## Calculated Fermi velocity and density of states near the Fermi level for crystals of three elements

For 6 crystals of three elements the calculated Fermi velocity and density of states near the Fermi level are given below. The calculations used vdW-DF3-opt2 and were run in Quantum ESPRESSO. Structural relaxation was done beforehand with r2SCAN. The mean atomic mass column comes from the formulas, not from the calculations.

```
crystal  structure  mean atomic mass (u)  mean Fermi velocity (×10⁵ m/s)  DOS within 0.2 eV of the Fermi level (states/eV per atom)
CoPdO2        R-3m                 49.34                            4.69                                                       0.18
ZnPdO2        R-3m                 50.95                            3.78                                                       0.68
Ti2AlC         R3m                 33.68                            3.98                                                       0.36
V2AlC          R3m                 35.22                            3.19                                                       0.54
Ta2AlC         R3m                100.22                            5.66                                                       0.33
Nb2AlC         R3m                 56.20                            4.86                                                       0.39
```

- Of all entries, Ta2AlC shows the highest Fermi velocity (5.66 ×10⁵ m/s) and V2AlC the lowest (3.19 ×10⁵ m/s).
- Broadly, a higher Fermi velocity comes with a higher mean atomic mass in this table, although the pattern is not strict.
- The tendency does not hold for CoPdO2 and ZnPdO2. Although CoPdO2 has the higher Fermi velocity, 4.69 ×10⁵ m/s compared with 3.78 ×10⁵ m/s, its mean atomic mass of 49.34 u is lower than the 50.95 u of ZnPdO2.